**Crystals that contain germanium, longitudinal speed of sound and Debye temperature**

The numbers in this table are calculated, not measured: longitudinal speed of sound and Debye temperature for 12 crystals that contain germanium, from PET-OMat-S+D3(BJ) runs in UPET.

| crystal | longitudinal speed of sound (km/s) | elastic Debye temperature (K) |
|---|---|---|
| Si3Ge3N8 (R3) | 9.08 | 770 |
| SiGe5N8 (I-4) | 8.00 | 664 |
| Si3Ge2SnN8 (Pm) | 7.45 | 598 |
| Ge2SnN4 (P2_1/m) | 6.56 | 464 |
| Ru4SiGe3 (R3) | 5.57 | 407 |
| SrScGeH (P-6m2) | 4.71 | 323 |
| Cd2GeSnP4 (P1) | 4.66 | 286 |
| Cd2GeSnAsP3 (P1) | 4.57 | 283 |
| HfPtGe (half-Heusler) | 4.40 | 269 |
| MgGeSbAs (I2_12_12_1) | 4.09 | 231 |
| In2GeTe (I-42d) | 3.46 | 191 |
| Cs2GePbI6 (Fm-3m) | 2.62 | 133 |

If you sort the table by longitudinal speed of sound, the Debye temperature column ends up sorted as well, without a single exception. Of all crystals in the table, Si3Ge3N8 has the highest Debye temperature (770 K) and Cs2GePbI6 the lowest Debye temperature (133 K).

Whether all of these crystals can be made is not something these calculations tell us, and some of them exist only on paper.